Calculated change in volume per atom, maximum gap near the Fermi level, substitution energy and distance to the site's neighbours of point defects in crystals that contain oxygen

PBEsol calculations in GPAW 26.7.0 give the change in volume per atom, maximum gap near the Fermi level, substitution energy and distance to the site's neighbours of the 6 point defects in crystals that contain oxygen listed here.

| crystal | crystal structure | defect | change in volume (%) | max. gap near the Fermi level (eV) | substitution energy (eV) | mean distance to neighbours (Å) |
|---|---|---|---|---|---|---|
| ZrO2 | Ccce | Y-doped, +2% biaxial strain in the (110) plane, cell of 24 atoms | 0.84 | 4.107 | 2.083 | 2.2696 |
| GeO2 | Pnnm | F-doped, −1% biaxial strain in the (100) plane, cell of 24 atoms | 2.47 | 1.396 | 1.151 | 2.0586 |
| HfSnO4 | Cmmm | N-doped, cell of 24 atoms | 1.09 | 1.232 | 4.831 | 2.1283 |
| MgRh2O4 | spinel | Zn-doped, cell of 28 atoms | −0.31 | 0.743 | 2.381 | 2.0006 |
| GeSn3O8 | Immm | N-doped, cell of 24 atoms | 0.86 | 0.622 | 4.437 | 2.0604 |
| SrTiO3 | cubic perovskite | Ni-doped, cell of 40 atoms | −1.55 | 0.472 | 8.094 | 1.8958 |

As a rule, where the substitution energy is higher, the maximum gap near the Fermi level is smaller. Exceptions exist. For Y-doped ZrO2, the substitution energy is 2.083 eV and the maximum gap near the Fermi level 4.107 eV, for F-doped GeO2 they are 1.151 eV and 1.396 eV, so the substitution energy of Y-doped ZrO2 is higher while its maximum gap near the Fermi level is larger. The substitution energy ranges from 1.151 eV for F-doped GeO2 to 8.094 eV for Ni-doped SrTiO3. Defect energies are for neutral defects, with atoms exchanged with the pure elements.